**Calculated Young's modulus, Debye temperature, longitudinal speed of sound and maximum zone-centre phonon frequency without LO shift: crystals of three elements**

Calculations with MACE-MPA-0 in MACE gave Young's modulus, Debye temperature, longitudinal speed of sound and maximum zone-centre phonon frequency without LO shift for 15 crystals of three elements. The table collects the results.

| crystal | structure | Young's modulus (GPa) | elastic Debye temperature (K) | longitudinal speed of sound (km/s) | max. phonon at Γ, no LO shift (cm⁻¹) |
|---|---|---|---|---|---|
| GeSn2S3 | P-3m1 | 64.0 | 261.12 | 4.4 | 237 |
| Mg3B2S6 | Pnnm | 70.0 | 425.55 | 6.4 | 792 |
| Cu4TeSe5 | I4/m | 72.4 | 249.89 | 4.1 | 160 |
| LuYCu6 | R-3m | 76.5 | 247.41 | 3.9 | 208 |
| Al5CoIr | Cm | 117.6 | 360.66 | 5.3 | 370 |
| NiAg2Ru | R3m | 127.6 | 290.63 | 4.4 | 213 |
| Nb2AgRu | P4/mmm | 147.5 | 311.43 | 4.8 | 159 |
| ZrPtGe | half-Heusler | 150.1 | 291.44 | 4.9 | 205 |
| LuGaO3 | R3 | 165.1 | 407.81 | 5.2 | 621 |
| CoIr3Si4 | Pm | 228.2 | 387.35 | 5.2 | 448 |
| PbTiO3 | cubic perovskite | 228.8 | 476.17 | 6.1 | 458 |
| PtIrSi2 | P2_1/m | 238.7 | 367.46 | 5.2 | 409 |
| Mn8CN | Fm-3m | 245.2 | 557.13 | 6.2 | 667 |
| FeCo5Pt6 | Cmmm | 276.9 | 365.63 | 4.9 | 229 |
| TaCrN2 | Pmm2 | 370.6 | 560.67 | 6.5 | 479 |

In most pairs of crystals, the one with the higher Debye temperature also has the higher maximum zone-centre phonon frequency without LO shift. Compare Nb2AgRu with GeSn2S3. The Debye temperature of Nb2AgRu is higher: 311.43 K against 261.12 K. The maximum zone-centre phonon frequency without LO shift of Nb2AgRu is lower: 159 cm⁻¹ against 237 cm⁻¹. The maximum zone-centre phonon frequency without LO shift ranges from 159 cm⁻¹ for Nb2AgRu to 792 cm⁻¹ for Mg3B2S6.